**Crystals that contain bromine: mean nearest-neighbour distance and band gap**

For 7 crystals that contain bromine, the table gives the mean nearest-neighbour distance and band gap. These are calculated values, obtained with PBE in Quantum ESPRESSO.

```
crystal             mean nearest-neighbour distance (Å)  band gap (eV)
Ta4BrN (P4mm)                                     2.498          0.000
CsTiBr3 (P6_3/mmc)                                2.915          0.000
K3MoBr6 (Fm-3m)                                   2.939          1.583
CsPbBr3 (Amm2)                                    3.176          1.937
TlBr (zinc blende)                                3.240          2.935
K2In2IBr2Cl (P4mm)                                3.266          2.297
BaBr2 (fluorite)                                  3.367          4.537
```

By and large, the mean nearest-neighbour distance and the band gap rise together here: where the mean nearest-neighbour distance is larger, the band gap is usually larger too. K2In2IBr2Cl runs against this trend. Its mean nearest-neighbour distance is larger than that of TlBr (3.266 Å against 3.240 Å), yet its band gap is smaller (2.297 eV against 2.935 eV).